## The density of states near the Fermi level, maximum shift of a host atom and outward shift of the neighbours of silicon vacancies in crystals that contain carbon from calculation

We start with 13 silicon vacancies in crystals that contain carbon. Their density of states near the Fermi level, maximum shift of a host atom and outward shift of the neighbours were calculated with PBEsol in GPAW, and the table shows the results.

```
crystal   crystal structure                                                               defect  DOS within 0.4 eV of the Fermi level (states/eV per atom)  max. shift of a host atom (Å)  mean outward shift of neighbours (Å)
Si7C                  P-43m                           Si vacancy (next to 1 C), cell of 31 atoms                                                       0.23                          0.392                                   0.4
TaSiC2               P6_3mc                                         Si vacancy, cell of 31 atoms                                                       0.35                          0.191                                   0.2
NbSi3C4                P3m1                           Si vacancy (site 1 of 3), cell of 31 atoms                                                       0.30                          0.294                                   0.2
Al8Si3C3               C2/m                           Si vacancy (7-fold site), cell of 27 atoms                                                       0.26                          0.402                                  -0.2
Si4GeC                 P3m1                           Si vacancy (site 3 of 4), cell of 23 atoms                                                       0.22                          0.441                                   0.2
Si8GeC3                P3m1                           Si vacancy (site 6 of 8), cell of 35 atoms                                                       0.18                          0.411                                   0.0
Si5C                  P-6m2                           Si vacancy (site 1 of 5), cell of 35 atoms                                                       0.22                          0.768                                   0.4
SiC                  I4/mmm  Si vacancy, +2% biaxial strain in the (001) plane, cell of 31 atoms                                                       0.25                          0.105                                   0.1
SiGeC                  P3m1                           Si vacancy (3-fold site), cell of 23 atoms                                                       0.15                          1.926                                   0.0
Si2GeC                 P3m1                           Si vacancy (site 1 of 4), cell of 31 atoms                                                       0.19                          0.453                                   0.0
Si3Ge2C                P3m1                           Si vacancy (next to 1 C), cell of 23 atoms                                                       0.24                          0.390                                   0.2
Si14GeC                P3m1                          Si vacancy (site 6 of 14), cell of 47 atoms                                                       0.14                          0.338                                   0.2
Si5Ge2C3               Imm2                           Si vacancy (site 2 of 3), cell of 29 atoms                                                       0.13                          1.903                                   0.1
```

A higher density of states near the Fermi level and a smaller maximum shift of a host atom tend to go together in these crystals, even if not every crystal fits the pattern. Look at the Si vacancy in Si4GeC and the Si vacancy in Si14GeC to see that the rule is not strict: the Si vacancy in Si4GeC has a higher density of states near the Fermi level (0.22 states/eV per atom against 0.14 states/eV per atom), but a larger maximum shift of a host atom (0.441 Å against 0.338 Å).